# Results for crystals that contain silicon: density of states near the Fermi level, density and Fermi velocity

We ran r2SCAN calculations in the unnamed code for 7 crystals that contain silicon, and the table shows the resulting density of states near the Fermi level, density and Fermi velocity.

| crystal | DOS within 0.2 eV of the Fermi level (states/eV per atom) | density (g/cm³) | mean Fermi velocity (×10⁵ m/s) |
|---|---|---|---|
| PtWSi (half-Heusler) | 1.116 | 13.2 | 2.9 |
| Mo2SiC (R-3m) | 0.695 | 7.5 | 4.2 |
| ZrVSi2 (Pmmm) | 0.679 | 5.3 | 4.2 |
| Ti2SiGe (Cmmm) | 0.533 | 5.4 | 3.7 |
| NiSi (CsCl type) | 0.238 | 6.6 | 7.1 |
| TiVSiC (R3m) | 0.793 | 4.7 | 2.9 |
| Pt2Si (antifluorite) | 0.536 | 15.0 | 5.3 |

There is a general trend in the table for the density of states near the Fermi level to be lower where the Fermi velocity is higher. One exception is Mo2SiC. Its Fermi velocity is higher than that of Ti2SiGe (4.2 ×10⁵ m/s against 3.7 ×10⁵ m/s), yet its density of states near the Fermi level is higher (0.695 states/eV per atom against 0.533 states/eV per atom).